**Crystals of space group F-43m: calculated density of states near the Fermi level, volume per atom and formation energy**

We calculated the density of states near the Fermi level, volume per atom and formation energy of 9 crystals of space group F-43m with PBE, using GPAW 26.7.0, and the results are collected in the table. Unlike the other columns, the mean atomic mass needs no calculation beyond the chemical formula.

<table>
<tr><th>crystal</th><th>DOS within 0.2 eV of the Fermi level (states/eV per atom)</th><th>volume per atom (Å³)</th><th>mean atomic mass (u)</th><th>formation energy (eV/atom)</th></tr>
<tr><td>AlCoCuRh</td><td>1.054</td><td>12.640</td><td>63</td><td>-0.3027</td></tr>
<tr><td>CuAuPtSn</td><td>0.404</td><td>16.965</td><td>144</td><td>-0.1225</td></tr>
<tr><td>GaCu2Ag</td><td>0.278</td><td>14.351</td><td>76</td><td>0.0089</td></tr>
<tr><td>GaAg2Pt</td><td>0.341</td><td>16.477</td><td>120</td><td>-0.1546</td></tr>
<tr><td>TaAlAgRu</td><td>0.957</td><td>16.011</td><td>104</td><td>-0.0821</td></tr>
<tr><td>AlCoCuIr</td><td>1.054</td><td>12.732</td><td>85</td><td>-0.2352</td></tr>
<tr><td>Li2InTl</td><td>0.241</td><td>21.358</td><td>83</td><td>-0.2173</td></tr>
<tr><td>MnCoNiSi</td><td>0.925</td><td>11.441</td><td>50</td><td>-0.3434</td></tr>
<tr><td>TiPd5</td><td>0.783</td><td>16.142</td><td>97</td><td>-0.1788</td></tr>
</table>

If we compare the volume per atom with the mean atomic mass, we find that the two rise together for the most part. Li2InTl does not fit this tendency: its volume per atom is larger than that of TaAlAgRu (21.358 Å³ against 16.011 Å³), yet its mean atomic mass is lower (83 u against 104 u).

Whether all of these crystals can be made is not something such calculations reveal. Some of them exist only on paper.